We calculated the lattice parameter a and density of 16 crystals of space group Imma that contain oxygen using CHGNet 0.3.0 as implemented in the chgnet package. The table below collects the values. The average atomic mass came from the formula alone, not from the calculations.

| crystal | a (Å) | density (g/cm³) | mean atomic mass (u) |
|---|---|---|---|
| SiO2 | 5.28 | 1.7 | 20.03 |
| MgTiO3 | 5.46 | 3.8 | 24.03 |
| NiCuO4 | 5.60 | 4.6 | 31.04 |
| TiMnO3 | 5.47 | 4.6 | 30.16 |
| SrTiO3 | 5.57 | 5.0 | 36.70 |
| TiZnO3 | 5.50 | 5.1 | 32.25 |
| SrZrO3 | 5.91 | 5.2 | 45.37 |
| ZnFeNiO4 | 5.87 | 5.4 | 34.84 |
| SrNbO3 | 5.75 | 5.6 | 45.70 |
| CdTiO3 | 5.56 | 6.0 | 41.65 |
| LaTiNO2 | 5.54 | 6.2 | 46.56 |
| Co2RuO4 | 5.65 | 6.4 | 40.42 |
| Y2BiSbO7 | 7.47 | 6.6 | 56.41 |
| CaBi2O4 | 6.98 | 7.2 | 74.58 |
| SrHfO3 | 5.84 | 7.5 | 62.82 |
| TiHgO3 | 5.59 | 8.4 | 59.29 |

At one end of the range was Y2BiSbO7, with a lattice parameter a of 7.47 Å. At the other was SiO2, with 5.28 Å. The lattice parameter a and the mean atomic mass tended to go up together in this table. The tendency did not hold for ZnFeNiO4 and LaTiNO2. Although ZnFeNiO4 had the larger lattice parameter a, 5.87 Å against 5.54 Å, its mean atomic mass was lower (34.84 u against 46.56 u). ZnFeNiO4 and SrHfO3 matched closely in lattice parameter a, with 5.87 Å and 5.84 Å, while their mean atomic masses of 34.84 u and 62.82 u were clearly apart.